The table below lists the electron affinity and ionisation energy of 8 sheets that contain sulfur, calculated with r2SCAN in the unnamed code. The geometries were not optimized with the present method. They had been relaxed with PBE+D3(BJ) in advance.

| crystal | form | electron affinity (eV) | ionisation energy (eV) |
|---|---|---|---|
| WMoS4 | 3 layers | 4.284 | 5.407 |
| NiPS3 | single layer | 4.830 | 5.644 |
| TiSnS4 | single layer | 6.373 | 6.659 |
| GeSeS | 4 layers | 5.848 | 5.920 |
| Hf2Se3S | single layer | 5.054 | 5.934 |
| MnS2 | single layer | 5.502 | 5.769 |
| SnS2 | 2 layers | 5.284 | 7.045 |
| MgTiP2S6 | 2 layers | 4.364 | 4.673 |

Among the entries, TiSnS4 has the largest electron affinity, at 6.373 eV, and WMoS4 has the smallest electron affinity, at 4.284 eV. In general, the electron affinity is larger where the ionisation energy is higher. The trend does not hold for all pairs. The ionisation energy of Hf2Se3S is higher than that of MnS2 (5.934 eV against 5.769 eV), but its electron affinity is smaller (5.054 eV against 5.502 eV).